**Electron affinity, band gap and ionisation energy of films that contain mercury**

For 7 films that contain mercury, the table gives the electron affinity, band gap and ionisation energy as calculated with PBEsol. The calculations were run in the unnamed plane-wave code.

```
crystal,crystal structure,film,electron affinity (eV),band gap (eV),ionisation energy (eV)
ZnCd2Hg2S5(010),Cm,4.1 Å,4.027,1.76,5.8
Ga2HgSe2(010),–,"9 Å, Se at the surface",4.174,0.83,5.0
CdHgTeS(11-20),R3m,6.5 Å,4.378,0.99,5.4
ZnCd3HgTe5(010),Cm,6.8 Å,3.794,1.37,5.2
HgGeS(11-20),–,"9 Å, Ge at the surface",4.368,0.51,4.9
Hg2SeS(11-20),P3m1,10.6 Å,4.920,0.56,5.5
ZnCdHg4Se6(010),Cm,19.2 Å,5.134,0.26,5.4
```

On the whole, the electron affinity tends to be smaller where the band gap is larger. Compare ZnCd2Hg2S5(010) and ZnCd3HgTe5(010): the band gap is larger for ZnCd2Hg2S5(010) (1.76 eV, against 1.37 eV), but the electron affinity is larger (4.027 eV, against 3.794 eV).

ZnCd2Hg2S5(010) has the largest band gap in the table, 1.76 eV, and ZnCdHg4Se6(010) the smallest, 0.26 eV. Taking the 3 crystals that contain selenium on their own, their band gap averages 0.55 eV, against 1.16 eV for the rest.